Calculated minimum direct gaps for crystals that contain scandium

This brief covers 13 crystals that contain scandium. Their minimum direct gaps were calculated with LAK, run in VASP 6.6.1. The mean atomic mass is fixed by the formula and does not depend on the calculations.

```
crystal,mean atomic mass (u),minimum direct gap (eV)
ScTlS2 (P6_3/mmc),78.36,2.38
ScTaPb2O6 (Pmm2),73.63,3.40
ScZnAsSe (R3m),66.06,2.31
La2ScBiO6 (Fm-3m),62.77,0.68
ScGaIn4N6 (P3),54.83,1.36
KScHf2O6 (I-42m),53.70,3.66
LuScF6 (P2/m),41.74,6.36
ScGa3N4 (Pm-3m),38.77,0.82
YScO3 (P6_3/mmc),36.37,3.74
ScGaN2 (R-3m),35.67,3.46
ScAsO4 (Cmmm),30.65,1.61
ScN (rock salt),29.48,1.54
ScN (WC type),29.48,0.38
```

The minimum direct gap of LuScF6 is the largest in the table, at 6.36 eV, and that of ScN (WC type) the smallest, at 0.38 eV. The data show no evident relation between the mean atomic mass and the minimum direct gap.